For 7 crystals that contain platinum, we calculated net spin moments per atom with r2SCAN in the unnamed plane-wave code. The results are in the table. Unlike the other columns, the mean atomic mass follows directly from the formula.

```
crystal                net moment per atom (μB)  mean atomic mass (u)
Mn2PdPt (Pmmm)                              0.0                102.84
CoNi2PtMo4 (P4/mmm)                         0.2                 94.40
CrPdPt3 (Cm)                                0.6                148.73
Co2Ni5Pt (I4/mmm)                           1.0                 75.80
MnFe2Ni12Pt (R-3m)                          1.2                 66.63
GdPtBi (half-Heusler)                       2.3                187.10
Mn3Pt (Cu3Au type)                          3.1                 89.97
```

The mean atomic mass and the net spin moment per atom show no clear relation in this table.